# Mean nearest-neighbour distance and formation energy of crystals of space group R3m that contain tellurium

Calculated values, PBE+D3(BJ) in Quantum ESPRESSO: mean nearest-neighbour distance and formation energy for 12 crystals of space group R3m that contain tellurium, one row per crystal. The mean atomic mass is not a result of the calculations. It follows from the formula.

```
crystal,mean nearest-neighbour distance (Å),mean atomic mass (u),formation energy (eV/atom)
Ga2TeSe,2.511,86.5,-0.41
Al2TeSe,2.547,65.1,-0.44
MgHgTeSe,2.681,107.9,-0.56
GaInTe2,2.696,109.9,-0.27
In2TeSe,2.753,109.1,-0.36
GaBiTeSe2,2.796,112.8,-0.31
Bi2TeSeS,2.946,131.3,-0.39
BiSb3Te3Se3,2.947,119.4,-0.23
Sb2Te2Se,2.954,115.5,-0.16
InSbTe3,2.985,123.9,-0.18
BiSbTe3,3.064,142.7,-0.17
Bi3SbTe6,3.083,151.4,-0.20
```

The formation energy and the mean nearest-neighbour distance tend to rise together in this table, although a few rows break the pattern. I note GaInTe2 as an exception. Against Bi2TeSeS, it has the higher formation energy (-0.27 eV/atom against -0.39 eV/atom), while its mean nearest-neighbour distance is smaller (2.696 Å against 2.946 Å).